**Calculated minimum direct gap and effective hole mass of crystals of three elements**

Below are minimum direct gap and effective hole mass of 11 crystals of three elements. All values were calculated with PBEsol in VASP.

```
crystal   structure  minimum direct gap (eV)  hole mass (mₑ)
AlInAs2       F-43m                     0.60            0.12
LaPO4        P6_222                     5.19            3.31
LiAg3O2        Ibam                     0.82            0.49
SnTeO4         Pnma                     1.53            1.74
Zr3SnO8         R-3                     3.62            3.10
ZnCd7Te8       P3m1                     0.65            0.17
CdGeO3         R-3c                     1.08            1.91
KNa2P       Heusler                     0.98            0.31
Na3VTe4       P-43m                     1.14            2.26
Sr3Zr2O7     I4/mmm                     3.33            1.37
Sr4As2O      I4/mmm                     1.13            0.34
```

The effective hole mass is largest for LaPO4, at 3.31 mₑ, and smallest for AlInAs2, at 0.12 mₑ. Crystals with a larger effective hole mass mostly have a larger minimum direct gap as well. The trend fails for CdGeO3 against Sr3Zr2O7. Effective hole mass: 1.91 mₑ and 1.37 mₑ. Minimum direct gap: 1.08 eV and 3.33 eV. So CdGeO3 has the larger effective hole mass, yet its minimum direct gap is smaller. Split by whether they contain oxygen, the crystals give mean effective hole mass values of 1.75 mₑ (7 crystals) and 0.71 mₑ (the rest).